## Formation energy, maximum zone-centre phonon frequency without LO shift, density of states near the Fermi level and density for a set of crystals of space group P-3m1

Using the unnamed code with rVV10, we calculated the formation energy, maximum zone-centre phonon frequency without LO shift, density of states near the Fermi level and density of 10 crystals of space group P-3m1. The results are tabulated here.

| crystal | formation energy (eV/atom) | max. phonon at Γ, no LO shift (cm⁻¹) | DOS within 0.2 eV of the Fermi level (states/eV per atom) | density (g/cm³) |
|---|---|---|---|---|
| Ga2CuS4 | -0.60 | 408.2 | 0.4 | 3.8 |
| Ga2CCl2 | -0.24 | 460.9 | 0.1 | 4.4 |
| NbSnSe2S2 | -0.62 | 336.0 | 0.4 | 5.2 |
| Ga2Fe2O5 | -1.50 | 618.6 | 0.3 | 5.4 |
| CrSe2 | -0.42 | 245.1 | 0.6 | 5.6 |
| Sr2Bi2Te5 | -0.61 | 131.2 | 1.0 | 5.9 |
| ZrSnTe4 | -0.44 | 195.2 | 0.4 | 6.1 |
| Ba2Bi2Te5 | -0.63 | 103.5 | 1.1 | 6.1 |
| ReSnSe2S2 | -0.19 | 329.8 | 0.6 | 6.5 |
| InHgB2C2 | 0.40 | 762.8 | 0.3 | 7.5 |

The data show a tendency for maximum zone-centre phonon frequency without LO shift to be lower where density of states near the Fermi level is higher. Compared with ZrSnTe4, ReSnSe2S2 has a higher density of states near the Fermi level (0.6 states/eV per atom versus 0.4 states/eV per atom) and yet a higher maximum zone-centre phonon frequency without LO shift (329.8 cm⁻¹ versus 195.2 cm⁻¹). Crystals that contain tellurium (3 in total) have a mean maximum zone-centre phonon frequency without LO shift of 143.3 cm⁻¹, against 451.6 cm⁻¹ for the others.